Computed maximum gap near the Fermi level and maximum atomic spin moment for a set of point defects in crystals that contain scandium

For 9 point defects in crystals that contain scandium, the maximum gap near the Fermi level and maximum atomic spin moment were calculated with r2SCAN in the unnamed plane-wave code, and the table gathers the results.

| crystal | crystal structure | defect | max. gap near the Fermi level (eV) | max. spin moment of an atom (μB) |
|---|---|---|---|---|
| ScAl2GaN4 | Pm | Mg-doped, +3% biaxial strain in the (010) plane, cell of 32 atoms | 2.865 | 0.315 |
| BaSc2Se4O12 | P-1 | Sc interstitial, cell of 39 atoms | 1.132 | 0.170 |
| ScAl3N4 | Pm-3m | N vacancy (next to 4 Al and 2 Sc), cell of 31 atoms | 1.500 | 0.079 |
| ScHfTaO6 | P4_2nm | Ta vacancy, cell of 35 atoms | 2.533 | 1.099 |
| MgSc2GeO6 | P2_1/c | P-doped, cell of 40 atoms | 1.897 | 0.328 |
| CuScO2 | P6_3/mmc | middle pair of P dopants, cell of 32 atoms | 1.424 | 0.278 |
| YSc3AlN5 | Cm | N interstitial, cell of 51 atoms | 0.221 | 0.143 |
| Y2ScAlO6 | R3 | Y vacancy (site 2 of 2), cell of 39 atoms | 4.772 | 0.584 |
| LuScTa2O8 | C2 | Ta vacancy (site 2 of 2), cell of 23 atoms | 2.766 | 1.139 |

A larger maximum atomic spin moment generally goes with a larger maximum gap near the Fermi level here, although individual crystals may not follow it. The rule does not hold for every pair. The Sc interstitial in BaSc2Se4O12 has a larger maximum atomic spin moment than the N vacancy in ScAl3N4 (0.170 μB against 0.079 μB), yet a smaller maximum gap near the Fermi level (1.132 eV against 1.500 eV). The N interstitial in YSc3AlN5 has the smallest maximum gap near the Fermi level in the set, 0.221 eV, while that of the Y vacancy in Y2ScAlO6 is the largest, at 4.772 eV.